For 8 crystals of space group Cmcm, the mean nearest-neighbour distance and density were calculated with PET-OMAD-S using UPET, and the results are collected in the table below. Whereas the other quantities were calculated, the mean atomic mass is fixed by the chemical formula.

| crystal | mean nearest-neighbour distance (Å) | mean atomic mass (u) | density (g/cm³) |
|---|---|---|---|
| K2AuP | 2.8313 | 77 | 4.7 |
| HfAl | 2.7320 | 103 | 9.2 |
| WMo2 | 2.7148 | 125 | 13.5 |
| Na2AuP | 2.6625 | 68 | 5.4 |
| RhRu2 | 2.6334 | 102 | 12.7 |
| Li2AuP | 2.4693 | 60 | 6.2 |
| Sc3Co2Si3 | 2.4450 | 42 | 4.6 |
| CaCuO2 | 1.9838 | 34 | 4.6 |

The mean nearest-neighbour distance ranges from 1.9838 Å for CaCuO2 to 2.8313 Å for K2AuP. On the whole, the mean atomic mass is higher where the mean nearest-neighbour distance is larger. K2AuP departs from this tendency: its mean nearest-neighbour distance is larger than that of WMo2 (2.8313 Å against 2.7148 Å), yet its mean atomic mass is lower (77 u against 125 u). As one element is replaced by its heavier group neighbours (Li2AuP 2.4693 Å, Na2AuP 2.6625 Å, K2AuP 2.8313 Å), the mean nearest-neighbour distance grows steadily.